The table lists the formation energy and volume per atom of 7 crystals that contain lanthanum, which I calculated with PET-MAD-S 1.6 in UPET. The mean atomic mass is not a calculated result but follows from the formula.

```
crystal                  mean atomic mass (u)  formation energy (eV/atom)  volume per atom (Å³)
LaYF6 (P2/m)                            42.73                     -4.4221                 16.15
La5PN4 (C2/m)                           78.16                     -1.5952                 19.65
La2Al3Ga3Pd2Pt2 (P-3m1)                 97.58                     -0.9342                 18.43
LaRhSi3 (I4mm)                          65.22                     -0.8788                 17.84
La2Sn (P6_3/mmc)                       132.18                     -0.7345                 31.53
LaAl3C3 (P6_3/mmc)                      36.56                     -0.3099                 13.44
LaMg2 (Immm)                            62.51                     -0.1072                 27.65
```

La2Sn has the largest volume per atom in the table (31.53 Å³), and LaAl3C3 has the smallest volume per atom (13.44 Å³). In general, where the volume per atom is larger, the mean atomic mass tends to be higher too. This does not hold for LaMg2 and La2Al3Ga3Pd2Pt2. With 27.65 Å³ against 18.43 Å³, LaMg2 has the larger volume per atom, yet its mean atomic mass is lower: 62.51 u against 97.58 u.